**Point defects in crystals that contain hydrogen: calculated gap between filled and empty levels, maximum atomic spin moment and outward shift of the neighbours**

The table lists the gap between filled and empty levels, maximum atomic spin moment and outward shift of the neighbours of 11 point defects in crystals that contain hydrogen, calculated with PBEsol in the unnamed code.

\begin{tabular}{lrrrrr}
\hline
crystal & crystal structure & defect & gap between filled and empty levels (eV) & max. spin moment of an atom (μB) & mean outward shift of neighbours (Å) \\
\hline
LiH & rock salt & H vacancy, cell of 53 atoms & 0.51 & 0.0 & 0.053 \\
Rb3KH2F2 & I4/mmm & F vacancy, cell of 31 atoms & 0.55 & 0.0 & 0.126 \\
CsRb3H4 & Pm-3m & H vacancy (next to 2 Cs and 4 Rb), cell of 31 atoms & 0.00 & 0.0 & 0.115 \\
MgH2 & Imma & H vacancy (2-fold site), cell of 71 atoms & 1.03 & 0.0 & -0.123 \\
LaH2F & P6/mmm & F vacancy, cell of 31 atoms & 0.42 & 0.0 & 0.045 \\
LiHS & Ama2 & Li vacancy, cell of 47 atoms & 0.65 & 0.1 & -0.249 \\
Na2H6SeSO10 & P1 & Na vacancy (site 1 of 2), cell of 39 atoms & 0.00 & 0.1 & 0.096 \\
LiH2N & I-4 & H vacancy (site 1 of 2), cell of 63 atoms & 0.55 & 0.2 & 0.030 \\
HC2N3 & Cmc2\_1 & H vacancy, cell of 47 atoms & 0.36 & 0.4 & 0.067 \\
LiH3C3N3ClO3 & R3m & H vacancy, cell of 27 atoms & 0.69 & 0.4 & -0.367 \\
MgAl2H8 & – & Al vacancy, sheet, cell of 43 atoms & 1.41 & 0.7 & -0.513 \\
\hline
\end{tabular}

Of all entries, the F vacancy in Rb3KH2F2 has the largest outward shift of the neighbours (0.126 Å) and the Al vacancy in MgAl2H8 the smallest outward shift of the neighbours (-0.513 Å). A larger gap between filled and empty levels mostly goes with a smaller outward shift of the neighbours in this table. The tendency does not hold for the F vacancy in Rb3KH2F2 and the H vacancy in HC2N3. Although the F vacancy in Rb3KH2F2 has a larger gap between filled and empty levels, 0.55 eV against 0.36 eV, its outward shift of the neighbours of 0.126 Å is larger than the 0.067 Å of the H vacancy in HC2N3.